### Crystals that contain gallium: mean nearest-neighbour distance and density

The mean nearest-neighbour distance and density of 11 crystals that contain gallium were calculated with PET-OMAD-S. The program was UPET. The results are in the table. The mean atomic mass does not come from the calculations. It is found from the formula alone.

```
crystal       structure  mean atomic mass (u)  mean nearest-neighbour distance (Å)  density (g/cm³)
AlGa2BP4             Pm                  37.6                                2.167            3.512
GaCdPd10As2        Pmmm                  99.7                                2.554           10.704
Ga2Tl2TeSeS2       Pma2                 102.4                                2.584            6.675
Al5GaP6            P3m1                  32.5                                2.365            2.648
AlGaIn4P6            Cm                  61.8                                2.460            4.351
GaIn3SbP3            Pm                  78.6                                2.499            4.998
GaIn2As2N          Imm2                  77.2                                2.252            5.998
AlGaBi2           P-4m2                 128.7                                2.745            6.698
Al2Ga3BN6            Cm                  29.8                                1.796            4.902
Y2AlGaN4           Pmm2                  41.3                                2.030            5.087
Ga2In4AsP5           Pm                  69.0                                2.450            4.782
```

- Of all the crystals, AlGaBi2 has the largest mean nearest-neighbour distance. It is 2.745 Å. At the other end stands Al2Ga3BN6, with 1.796 Å.
- The mean atomic mass and the mean nearest-neighbour distance mostly rise together. A crystal with a higher mean atomic mass usually has a larger mean nearest-neighbour distance.
- The trend fails for GaIn2As2N and AlGaIn4P6. Their mean atomic mass values are 77.2 u and 61.8 u. Their mean nearest-neighbour distance values are 2.252 Å and 2.460 Å. The mean nearest-neighbour distance of GaIn2As2N is smaller, although its mean atomic mass is higher.

Whether all of these crystals can be made is not shown by calculations of this kind. Some exist only on paper.